Computed density and mean nearest-neighbour distance across crystals that contain palladium

For 13 crystals that contain palladium, the density and mean nearest-neighbour distance were calculated with r2SCAN using the unnamed plane-wave code, and the table gives the results. Of the quantities shown, the mean atomic mass is the one set by the formula alone.

| crystal | structure | density (g/cm³) | mean atomic mass (u) | mean nearest-neighbour distance (Å) |
|---|---|---|---|---|
| PdIrGe2 | Pmc2_1 | 11.627 | 111.0 | 2.47 |
| PdTeSe | P3m1 | 7.696 | 104.3 | 2.62 |
| Pd3RuSi8 | Pm-3m | 5.759 | 53.8 | 2.45 |
| Rb2PdC2 | P-3m1 | 3.783 | 60.3 | 2.17 |
| In3Pd | P6_3/mmc | 7.445 | 112.7 | 2.73 |
| Al2Pd | P-62m | 5.930 | 53.5 | 2.60 |
| NbPd7 | I4/mmm | 11.498 | 104.7 | 2.74 |
| Ta2Pd5Ir5 | P2/m | 17.270 | 154.6 | 2.73 |
| LaPd2Sb2 | P4/nmm | 8.602 | 119.1 | 2.80 |
| PdPtSi4 | Fdd2 | 7.193 | 69.0 | 2.39 |
| Ba2ZrPdO6 | Fm-3m | 6.869 | 56.8 | 2.20 |
| SrLaPd4Ge4 | P4/mmm | 7.953 | 94.3 | 2.69 |
| Cu3Pd | Cu3Au type | 9.962 | 74.3 | 2.60 |

- The mean nearest-neighbour distance ranges from 2.17 Å for Rb2PdC2 to 2.80 Å for LaPd2Sb2.
- In most pairs, the crystal with the larger mean nearest-neighbour distance also has the higher mean atomic mass.
- The tendency fails for Al2Pd and PdPtSi4. Although Al2Pd has the larger mean nearest-neighbour distance, 2.60 Å against 2.39 Å, its mean atomic mass of 53.5 u is lower than the 69.0 u of PdPtSi4.